## Elastic constant C13, bulk modulus and shear modulus of crystals of space group R-3m that contain selenium

Listed below are 15 crystals of space group R-3m that contain selenium together with their elastic constant C13, bulk modulus and shear modulus. All values were calculated with MACE-MPA-0 using MACE 0.3.16.

| crystal | C13 (GPa) | bulk modulus (GPa) | shear modulus (GPa) |
|---|---|---|---|
| ZnSnSe2 | 46.55 | 57.4 | 17.2 |
| Sc2AsSe | 45.06 | 71.5 | 51.0 |
| Pb5SeS4 | 38.13 | 48.4 | 24.1 |
| MgPb6Se7 | 36.23 | 45.9 | 21.4 |
| CdPb6Se7 | 35.31 | 45.3 | 17.9 |
| BaMgSe2 | 32.07 | 47.7 | 18.6 |
| CaPbSe2 | 31.72 | 44.3 | 26.0 |
| Tl2CdSe2O6 | 30.93 | 48.7 | 13.3 |
| Pb5Te4Se | 30.38 | 39.4 | 20.8 |
| Zr3Hf2Se10 | 29.88 | 84.1 | 43.2 |
| Mg4CdTe4Se | 29.03 | 44.4 | 21.8 |
| Li2Pd3Se8S | 28.03 | 41.0 | 9.5 |
| RbBiSe2 | 18.66 | 30.2 | 17.4 |
| HfSn3Se8 | 13.68 | 28.4 | 16.3 |
| Cs4SeS | 12.36 | 18.2 | 8.8 |

The elastic constant C13 of ZnSnSe2, 46.55 GPa, is the highest value in the table. At the other end, 12.36 GPa is obtained for Cs4SeS. When the crystals are compared by bulk modulus, those with the higher values are mostly found to have a higher elastic constant C13 too. An exception is found for Zr3Hf2Se10 and MgPb6Se7: the bulk modulus of Zr3Hf2Se10 is higher (84.1 GPa against 45.9 GPa), yet its elastic constant C13 is lower (29.88 GPa against 36.23 GPa).